# Band gaps of crystals of three elements

To get a feel for how such data can be read, we start from a table of 11 crystals of three elements. Their band gaps were calculated with HSE06@PBE in GPAW 26.7.0. It is important to know that the atomic positions and cell shapes came from an earlier relaxation with PBEsol. The mean atomic mass in the table is not a result of the calculations. It follows directly from the chemical formula.

```
crystal	band gap (eV)	mean atomic mass (u)
Ca4PdSe6 (R-3c)	0.5	67.3
Mg3ZnS4 (Pm-3m)	1.1	33.3
K4PdPt (R-3m)	1.1	76.3
SiPbO4 (Pmn2_1)	1.2	49.9
Al3GaSb4 (P-4m2)	1.4	79.7
TlBiBr4 (Cmmm)	1.8	122.2
AlGaS3 (R-3c)	2.2	38.6
K3IBr2 (P-6m2)	4.5	67.3
MgNb2O6 (P2_12_12)	4.9	34.0
CaPbF4 (R-3m)	5.9	53.9
BaSr2Cl6 (P-6)	5.9	58.4
```

For these crystals, the mean atomic mass varies without any clear link to the band gap.